## Bulk modulus and estimated Vickers hardness of crystals of four elements

The table below lists the bulk modulus and estimated Vickers hardness of 9 crystals of four elements, all calculated with PET-OMat-S+D3(BJ) in UPET.

```
crystal      structure  bulk modulus (GPa)  estimated Vickers hardness (GPa)
In7Sb3As3P          P1                  49                              3.45
Ga2In2Sb3As         Cm                  48                              3.63
In4SbAs2P        P-42m                  52                              3.71
In4SbAsP2         Amm2                  53                              3.81
GaIn2SbAs2          Cm                  52                              3.87
Ga5Sb3AsP           P1                  58                              5.25
Ga4InAs2P3          P1                  71                              6.04
AlGa5As2P4          Cm                  77                              6.97
AlGa2In3N6        P3m1                 149                             10.77
```

As a broad tendency, the crystals with the higher estimated Vickers hardness are also those with the higher bulk modulus, but the tendency admits exceptions. One departure from the rule is found in Ga2In2Sb3As, whose estimated Vickers hardness of 3.63 GPa is higher than the 3.45 GPa of In7Sb3As3P, while its bulk modulus of 48 GPa is lower than the 49 GPa of In7Sb3As3P. Of all the crystals in the table, AlGa2In3N6 has the highest estimated Vickers hardness, 10.77 GPa, and In7Sb3As3P the lowest, 3.45 GPa.